For 8 films with (100) faces, the surface energy and work function were calculated in VASP 6.6.1 at the PBE level and are listed below.

```
crystal,crystal structure,film,surface energy (J/m²),work function (eV)
Zr2Hf3N5(100),C2/m,18.6 Å,2.4,4.0
VCo2NiSi2(100),Pmn2_1,7.3 Å,2.2,4.7
IrO2(100),P4_2/mnm,9.1 Å,1.9,6.3
RuSb2(100),Pnnm,9.0 Å,1.6,4.6
HfSiTe(100),P4/nmm,5.5 Å,1.4,4.3
Ti2NiSn(100),Ama2,4.6 Å,1.3,4.2
WAs2(100),C2/m,8.0 Å,1.1,4.6
NiPdSi2(100),P2_1,13.6 Å,0.8,4.8
```

Across these crystals, work function shows no clear dependence on surface energy. Work function ranges from 4.0 eV for Zr2Hf3N5(100) up to 6.3 eV for IrO2(100).